### Calculated maximum gap near the Fermi level and maximum atomic spin moment for point defects in crystals that contain oxygen

Calculated values only: maximum gap near the Fermi level and maximum atomic spin moment of 10 point defects in crystals that contain oxygen, obtained with VASP 6.6.1 at the optB86b-vdW level. Before these calculations, all structures had been relaxed using r2SCAN.

```
crystal,crystal structure,defect,max. gap near the Fermi level (eV),max. spin moment of an atom (μB)
La2MgGeO6,R-3,"Al-doped, cell of 40 atoms",4.3,0.05
Mg2HfGeO6,R3,"Ga-doped, cell of 40 atoms",4.1,0.09
K2PO3F,Pnma,"K vacancy (7-fold site), cell of 27 atoms",4.8,0.09
Sc2AlGaO6,R3,"Sn-doped, cell of 40 atoms",3.2,0.33
ZrO2,P2_1/c,"Cd-doped, cell of 24 atoms",3.5,0.36
K3NbO8,I-42m,"N-doped, cell of 24 atoms",1.3,0.45
WSnO5,C2,"Al-doped, cell of 28 atoms",2.1,0.55
GeO2,rutile,"Nb-doped, cell of 24 atoms",2.0,0.69
LiNbO3,R3c,"Pt-doped, cell of 70 atoms",1.1,0.71
HfTiO4,I-4m2,"Hf vacancy, cell of 29 atoms",2.2,1.01
```

A larger maximum atomic spin moment tends to come with a smaller maximum gap near the Fermi level in this set. Compare the Hf vacancy in HfTiO4 with N-doped K3NbO8. The maximum atomic spin moment of the Hf vacancy in HfTiO4 is 1.01 μB, that of N-doped K3NbO8 0.45 μB, and yet the maximum gap near the Fermi level of the Hf vacancy in HfTiO4 (2.2 eV) is larger than that of N-doped K3NbO8 (1.3 eV). Of all entries, the Hf vacancy in HfTiO4 has the largest maximum atomic spin moment (1.01 μB) and Al-doped La2MgGeO6 the smallest (0.05 μB).